Data set: surface energy and density of states near the Fermi level of films with (001) faces

The table below gives calculated surface energy and density of states near the Fermi level for 9 films with (001) faces, obtained with PBEsol as implemented in GPAW.

| crystal | crystal structure | film | surface energy (J/m²) | DOS within 0.2 eV of the Fermi level (states/eV per atom) |
|---|---|---|---|---|
| Mo(001) | bcc | 4.7 Å | 3.801 | 2.2 |
| FeCo4(001) | C2/m | 5.3 Å | 2.992 | 1.1 |
| Fe2Ni(001) | Cmcm | 8.5 Å | 2.722 | 1.0 |
| TiSi2(001) | Fddd | 12.8 Å | 2.116 | 0.6 |
| MgAl2Cu(001) | Cmcm | 7.1 Å | 1.577 | 0.5 |
| CoRuSi2(001) | P2_1 | 9.2 Å | 2.078 | 0.5 |
| TiWO4(001) | P2_1/c | 7.4 Å | 1.365 | 0.4 |
| Al3Cu2(001) | Immm | 20.8 Å | 0.991 | 0.3 |
| Ag(001) | fcc | 18.2 Å | 1.087 | 0.3 |

There is a broad tendency for a higher surface energy to go with a higher density of states near the Fermi level.